# Computed minimum direct gap, electron affinity and ionisation energy across films with (010) faces

Here we collect 15 films with (010) faces and their minimum direct gap, electron affinity and ionisation energy. Every value was calculated with HSE06, using the unnamed plane-wave code. Before these calculations, all structures were relaxed with r2SCAN.

| crystal | crystal structure | film | minimum direct gap (eV) | electron affinity (eV) | ionisation energy (eV) |
|---|---|---|---|---|---|
| La3LuO6(010) | Cm | 3.8 Å | 4.0 | 1.147 | 4.998 |
| Sc2InN3(010) | Immm | 4.6 Å | 2.8 | 1.989 | 4.534 |
| CuPbAsO4(010) | P-1 | 11.4 Å | 3.3 | 3.067 | 6.389 |
| Ga4CdBi4S(010) | R3m | 4.4 Å | 1.8 | 3.457 | 4.868 |
| Ag2S3(010) | Fdd2 | 12.3 Å | 2.5 | 3.545 | 5.947 |
| GaIn3P4(010) | Cm | 10.2 Å | 2.0 | 3.907 | 5.639 |
| NbVO5(010) | Cm | 3.7 Å | 3.9 | 4.098 | 7.907 |
| BaTiAg2S4(010) | I222 | 10.5 Å | 1.7 | 4.258 | 6.003 |
| ZnHg2Te3(010) | Imm2 | 20.0 Å | 1.1 | 4.293 | 5.373 |
| FeAsSe(010) | P2_1/c | 11.6 Å | 1.2 | 4.404 | 4.841 |
| InBiS2(010) | P2_1/m | 11.1 Å | 1.1 | 4.525 | 5.428 |
| In3BiS6(010) | P2_1/m | 7.7 Å | 2.3 | 4.531 | 6.708 |
| RuPSe(010) | P2_1/c | 11.8 Å | 0.9 | 4.574 | 5.012 |
| Cu2GeS3(010) | Imm2 | 5.5 Å | 1.1 | 4.597 | 5.538 |
| Cu2SnTe3(010) | Imm2 | 6.4 Å | 0.7 | 4.649 | 5.155 |

On the whole, the electron affinity and the minimum direct gap move in opposite directions: a larger electron affinity tends to come with a smaller minimum direct gap. The trend breaks for NbVO5(010) and Ga4CdBi4S(010). NbVO5(010) has an electron affinity of 4.098 eV and Ga4CdBi4S(010) one of 3.457 eV, yet the minimum direct gap is 3.9 eV for NbVO5(010) and 1.8 eV for Ga4CdBi4S(010), so larger for NbVO5(010). The same happens with In3BiS6(010) and BaTiAg2S4(010). Of the two, In3BiS6(010) has the larger electron affinity (4.531 eV vs. 4.258 eV), while its minimum direct gap (2.3 eV) is larger than that of BaTiAg2S4(010) (1.7 eV). With an electron affinity of 4.531 eV for In3BiS6(010) and 4.574 eV for RuPSe(010), the two are almost equal there, yet the minimum direct gap is 2.3 eV against 0.9 eV. The minimum direct gap ranges from 0.7 eV for Cu2SnTe3(010) up to 4.0 eV for La3LuO6(010). The mean minimum direct gap is 3.7 eV for the 3 crystals that contain oxygen and 1.6 eV for all other crystals in the table.